For each of 8 crystals that contain vanadium, the table gives volume per atom, formation energy and density. Values are results of PBEsol calculations carried out with VASP.

```
crystal       structure  volume per atom (Å³)  formation energy (eV/atom)  density (g/cm³)
Nb3VFe4Sb4        P-43m                16.702                     -0.3712             8.62
Ta2VSi6            C222                13.769                     -0.5653             7.79
VSi                Cmmm                12.618                     -0.3976             5.20
Zr4VC5             R-3m                11.912                     -0.7855             6.63
VCo3Ni2SiGe2         Pm                11.620                     -0.2932             8.23
TaNb2VN4           P3m1                10.130                     -1.3357             9.71
VBeFe2          Heusler                10.006                     -0.2884             7.12
VCrB2               P-1                 8.485                     -0.7432             6.09
```

At the upper end of the volume per atom range is Nb3VFe4Sb4 with 16.702 Å³. At the lower end is VCrB2 with 8.485 Å³. No clear relation between the volume per atom and the density is apparent in this table.

Density equals the mean atomic mass divided by the volume per atom. With mass in u and volume in Å³, the quotient multiplied by 1.6605 gives g/cm³. The volume per atom of TaNb2VN4 (10.130 Å³) is close to that of VBeFe2 (10.006 Å³), while their densities differ markedly: 9.71 g/cm³ against 7.12 g/cm³.